Films that contain antimony and their calculated electron affinity and band gap

The following values of electron affinity and band gap were obtained from r2SCAN calculations in the unnamed plane-wave code for 10 films that contain antimony.

| crystal | crystal structure | film | electron affinity (eV) | band gap (eV) |
|---|---|---|---|---|
| Al2Ga3Sb4As(100) | Imm2 | 6.4 Å | 4.7 | 0.2 |
| Ga2In2SbAsN2(11-20) | – | 7 Å, Sb at the surface | 4.4 | 0.2 |
| Ga6Sb2AsP3(100) | C2 | 6.1 Å | 4.7 | 0.7 |
| InSb(110) | zinc blende | 13.9 Å | 3.9 | 0.8 |
| GaAlSb2(110) | I-42d | 8.7 Å | 4.0 | 0.9 |
| AlIn2SbP2(100) | Imm2 | 10.5 Å | 4.1 | 1.0 |
| Ga2SbAs(11-20) | – | 8 Å, As at the surface | 3.9 | 1.0 |
| GaCdSbSe(11-20) | R3m | 10.8 Å | 3.8 | 1.4 |
| RbGaSbH(11-20) | P3m1 | 6.5 Å | 2.5 | 1.4 |
| Ga4SbAsP2(11-20) | R3m | 4.1 Å | 3.6 | 1.9 |

Separating the 5 crystals that contain arsenic from the rest gives a mean electron affinity of 4.3 eV for the former and 3.7 eV for the latter. In most cases, the crystals with a larger band gap are those with a smaller electron affinity. One exception concerns AlIn2SbP2(100) and InSb(110). The band gap is larger for AlIn2SbP2(100) (1.0 eV) than for InSb(110) (0.8 eV), while the electron affinity of AlIn2SbP2(100), at 4.1 eV, is larger than that of InSb(110), at 3.9 eV.